For 14 crystals that contain aluminium, the effective electron mass, mean nearest-neighbour distance and minimum direct gap were calculated with rSCAN. The calculations were run in VASP 6.6.1, and the results are collected in the table below. Unlike the other columns, the mean atomic mass comes from the formula alone.

| crystal | mean atomic mass (u) | electron mass (mₑ) | mean nearest-neighbour distance (Å) | minimum direct gap (eV) |
|---|---|---|---|---|
| Al4Bi2SbAs (P-42m) | 90.3 | 0.055 | 2.5991 | 0.66 |
| AlGa2Sb3 (Imm2) | 88.6 | 0.049 | 2.6587 | 0.82 |
| AlGa2As3 (I-4m2) | 65.2 | 0.080 | 2.4559 | 1.32 |
| Al3SbAs2 (P3m1) | 58.8 | 0.331 | 2.4914 | 1.14 |
| NbMnAlCo (F-43m) | 58.4 | 0.899 | 2.5553 | 0.37 |
| Al4SbAs3 (P-43m) | 56.8 | 0.193 | 2.4988 | 1.06 |
| ScTa2AlO8 (P2) | 46.8 | 1.829 | 1.9262 | 4.30 |
| Al3Ga3In2N8 (Pm) | 39.5 | 0.214 | 1.9289 | 1.50 |
| AlGa2N3 (I-4m2) | 34.7 | 0.227 | 1.9184 | 2.94 |
| Al4CdO7 (C2/c) | 27.7 | 0.420 | 1.7882 | 3.78 |
| AlAsO4 (P3_221) | 27.7 | 0.500 | 1.6911 | 4.96 |
| Na2AlGaO4 (C2/m) | 25.8 | 0.371 | 2.0418 | 4.98 |
| Li2AlGaO4 (C2/m) | 21.8 | 0.490 | 1.9672 | 5.93 |
| AlHO2 (Pnma) | 15.0 | 0.410 | 1.3710 | 6.73 |

The minimum direct gap and the mean nearest-neighbour distance tend to move in opposite directions. The tendency does not hold for Na2AlGaO4 and AlGa2N3. Of the two, Na2AlGaO4 has the larger minimum direct gap, at 4.98 eV compared with 2.94 eV. Its mean nearest-neighbour distance, however, is larger: 2.0418 Å compared with 1.9184 Å. The mean nearest-neighbour distance ranges from 1.3710 Å for AlHO2 to 2.6587 Å for AlGa2Sb3.